### Minimum direct gaps in crystals of space group P4mm that contain oxygen

This table covers 9 crystals of space group P4mm that contain oxygen. Its columns hold the minimum direct gaps, which we obtain from G0W0@PBE calculations in VASP. All structures here are relaxed beforehand with PBE+D3(BJ). The mean atomic mass does not come from the calculations. It follows from the formula.

```
crystal    minimum direct gap (eV)  mean atomic mass (u)
MgGeO3                       4.364                  29.0
SrZrI2O2                     3.533                  77.4
AlBiO3                       3.325                  56.8
MgSnO2                       2.834                  43.8
ZnSnO2                       2.531                  54.0
LiBiO2                       2.225                  62.0
TlSbO2                       2.111                  89.5
KNbSb2O6                     1.957                  47.2
LiNbSb2O6                    1.808                  43.9
```

Of all entries, MgGeO3 shows the largest minimum direct gap (4.364 eV), while LiNbSb2O6 shows the smallest minimum direct gap (1.808 eV). Here the minimum direct gap gives no clear guide to the mean atomic mass.